Calculated values of density and mean nearest-neighbour distance for crystals of space group Fm-3m

The density and mean nearest-neighbour distance shown in the table for 8 crystals of space group Fm-3m are not measured but computed, using SevenNet-0 as implemented in SevenNet. While the other values are calculated, the mean atomic mass simply follows from the chemical formula of each crystal.

```
crystal      density (g/cm³)  mean nearest-neighbour distance (Å)  mean atomic mass (u)
Cs2CdFeC6N6            3.122                                1.628                  36.9
WMo3                  12.221                                2.751                 117.9
Rb3CeF6                3.468                                2.573                  51.1
Ca2TiSnO6              4.510                                2.127                  34.3
Fe3Sn                  8.650                                2.613                  71.6
LaF3                   6.466                                2.537                  49.0
MnNi6Pt               10.734                                2.544                  75.3
ScTaPb2O6              8.840                                2.191                  73.6
```

The table suggests that the mean atomic mass follows the mean nearest-neighbour distance in the same direction, so that a larger mean nearest-neighbour distance generally goes along with a higher mean atomic mass. Rb3CeF6 and ScTaPb2O6 run against this tendency. Rb3CeF6 has the larger mean nearest-neighbour distance (2.573 Å against 2.191 Å), while its mean atomic mass of 51.1 u is lower than the 73.6 u of ScTaPb2O6. The mean nearest-neighbour distance ranges from 1.628 Å for Cs2CdFeC6N6 up to 2.751 Å for WMo3, so these two crystals mark the smallest and the largest mean nearest-neighbour distance in the table.